## Calculated formation energy and minimum direct gap of crystals that contain oxygen

Calculations with PBE in VASP gave the formation energy and minimum direct gap of 8 crystals that contain oxygen. The table shows the results.

| crystal | structure | formation energy (eV/atom) | minimum direct gap (eV) |
|---|---|---|---|
| CsLuS2O8 | C2/m | -2.1432 | 5.63 |
| LuTaSi2O8 | I-4 | -2.9286 | 3.49 |
| Ba2SrZr3O9 | Cmmm | -3.2870 | 3.44 |
| KLaMgWO6 | F-43m | -2.6150 | 2.62 |
| Zn4SiGeO8 | I-4 | -1.7834 | 2.32 |
| Rb3AuO2 | R-3c | -0.9832 | 1.92 |
| Ge3SnO8 | Immm | -1.5834 | 0.87 |
| NaAgO | P-42m | -0.6378 | 0.68 |

In most cases, a larger minimum direct gap comes with a lower formation energy. CsLuS2O8 and Ba2SrZr3O9 break the pattern. The minimum direct gap is 5.63 eV for CsLuS2O8 and 3.44 eV for Ba2SrZr3O9. The formation energy is -2.1432 eV/atom for CsLuS2O8 and -3.2870 eV/atom for Ba2SrZr3O9, so that of CsLuS2O8 is higher. The minimum direct gap ranges from 0.68 eV for NaAgO to 5.63 eV for CsLuS2O8.